Maximum shift of a host atom and defect formation energy of point defects in crystals that contain silicon

The table below lists the maximum shift of a host atom and defect formation energy of 12 point defects in crystals that contain silicon, calculated with PET-OMAD-S+D3(BJ) in UPET.

```
crystal    crystal structure                                                       defect  max. shift of a host atom (Å)  defect formation energy (eV)
SiO2                      P1                    O vacancy (site 4 of 8), cell of 23 atoms                            0.4                         1.394
Si7SnC8                   Cm                    C vacancy (site 8 of 8), cell of 31 atoms                            0.3                         1.905
W2MoSi6                 C222                                 Mo vacancy, cell of 35 atoms                            0.1                         3.529
IrSi                   P2_13                          Ir-on-Si antisite, cell of 32 atoms                            0.2                         1.341
HfPtSi          half-Heusler                            Si interstitial, cell of 25 atoms                            0.1                         2.423
HfSiC2                   R3m                             H interstitial, cell of 29 atoms                            0.1                        -0.355
MoSi2                 P6_222                                 Mo vacancy, cell of 26 atoms                            0.1                         3.708
Si5SnC6                   Cm                             C interstitial, cell of 25 atoms                            0.6                         5.450
SiC              zinc blende                                 Si vacancy, cell of 53 atoms                            0.1                         8.004
Si4GeC5                  R3m             Si-on-C antisite (site 3 of 5), cell of 40 atoms                            0.3                         3.757
Si3Ge4Sn3                R3m  Ge-on-Sn antisite (next to 1 Ge and 3 Si), cell of 30 atoms                            0.1                        -0.185
RuSi                   P2_13                                 Ru vacancy, cell of 31 atoms                            0.2                         1.649
```

Of the crystals in the table, the Si vacancy in SiC has the highest defect formation energy, 8.004 eV, and the H interstitial in HfSiC2 the lowest, -0.355 eV. Comparing the defect formation energy with the maximum shift of a host atom, we find no clear pattern connecting the two for these crystals. Here the defects are neutral, and any atoms added or removed are exchanged with the pure elements when computing their energies.